**Elastic constant C12, Young's modulus, mean nearest-neighbour distance and elastic constant C11 of crystals of space group R3c**

This table holds elastic constant C12, Young's modulus, mean nearest-neighbour distance and elastic constant C11 for 20 crystals of space group R3c, all calculated in UPET 0.3.1 at the PET-OMAD-S level.

\begin{tabular}{lrrrr}
\hline
crystal & C12 (GPa) & Young's modulus (GPa) & mean nearest-neighbour distance (Å) & C11 (GPa) \\
\hline
K3SbS3 & 15.84 & 26 & 2.73 & 41.4 \\
In3SbS3 & 24.98 & 53 & 2.63 & 79.8 \\
Na3SbS3 & 20.64 & 40 & 2.62 & 54.4 \\
InBiS3 & 59.90 & 46 & 2.60 & 89.0 \\
AlGaSe3 & 59.15 & 78 & 2.52 & 127.2 \\
LiSbS3 & 24.79 & 64 & 2.49 & 76.2 \\
GaInS3 & 68.71 & 70 & 2.41 & 137.5 \\
AlGaS3 & 73.11 & 109 & 2.37 & 164.4 \\
Zr3PC & 123.63 & 179 & 2.34 & 231.4 \\
Zr3CN & 92.73 & 243 & 2.26 & 282.1 \\
NiBiO3 & 147.67 & 131 & 2.01 & 238.7 \\
NaNbO3 & 72.60 & 136 & 2.00 & 204.1 \\
GaInO3 & 148.54 & 196 & 1.98 & 317.6 \\
AlBiO3 & 118.99 & 190 & 1.97 & 296.6 \\
ScGaO3 & 163.16 & 202 & 1.96 & 317.2 \\
LiTaO3 & 51.26 & 217 & 1.94 & 229.5 \\
AlInO3 & 152.87 & 241 & 1.93 & 362.5 \\
LiOsO3 & 75.25 & 201 & 1.93 & 257.1 \\
ScAlO3 & 173.34 & 253 & 1.91 & 371.5 \\
AlGaO3 & 161.96 & 307 & 1.89 & 414.6 \\
\hline
\end{tabular}

Young's modulus ranges from 26 GPa for K3SbS3 to 307 GPa for AlGaO3. As a rule, the Young's modulus is higher in crystals whose elastic constant C11 is higher. AlBiO3 and LiTaO3 break the pattern. Elastic constant C11: 296.6 GPa for AlBiO3, 229.5 GPa for LiTaO3. Young's modulus: 190 GPa for AlBiO3, 217 GPa for LiTaO3, so the Young's modulus of AlBiO3 is lower. For the 7 crystals that contain sulfur, the mean Young's modulus comes to 58 GPa. The other crystals give 198 GPa.